Listed here are the electron affinity, ionisation energy and minimum direct gap of 10 films with (100) faces, as obtained from PBE calculations run in CP2K 2026.2.

```
crystal           crystal structure                    film  electron affinity (eV)  ionisation energy (eV)  minimum direct gap (eV)
Sr2RuMoO6(100)                 I4/m                  11.2 Å                   3.929                     4.1                      0.2
CdHg4S5(100)                  I-4m2                   8.5 Å                   4.822                     5.7                      0.9
Sc2GeTe2Se2(100)               Imm2                   5.7 Å                   4.109                     4.8                      1.2
Zn5TeS4(100)                  I-4m2                   7.9 Å                   3.744                     5.1                      1.4
Si2Ge(100)                    I-4m2         5.9 Å, H-capped                   3.290                     4.8                      1.5
Al6SbAsP4(100)                    –  8 Å, Sb at the surface                   4.202                     5.4                      1.6
Nb2O5(100)                     C2/m                   6.5 Å                   3.849                     5.8                      2.9
ZrO2(100)                  P4_2/nmc                  21.7 Å                   2.480                     6.0                      3.5
HfSiO4(100)                   I-4m2                   7.5 Å                   2.883                     6.1                      3.6
HfO2(100)                  P4_2/mnm                   7.3 Å                   3.788                     7.7                      4.0
```

The largest minimum direct gap in the table belongs to HfO2(100), at 4.0 eV. The smallest belongs to Sr2RuMoO6(100), at 0.2 eV. On the whole, a higher ionisation energy goes together with a larger minimum direct gap in this table. One exception is CdHg4S5(100). Its ionisation energy is higher than that of Si2Ge(100) (5.7 eV against 4.8 eV), and still its minimum direct gap, at 0.9 eV, is smaller than that of Si2Ge(100), at 1.5 eV. Compare CdHg4S5(100) and Nb2O5(100). Their ionisation energy is close (5.7 eV against 5.8 eV), their minimum direct gap is not (0.9 eV against 2.9 eV). Averaged over the 5 crystals that contain oxygen, the minimum direct gap is 2.8 eV. The remaining crystals give a mean of 1.3 eV.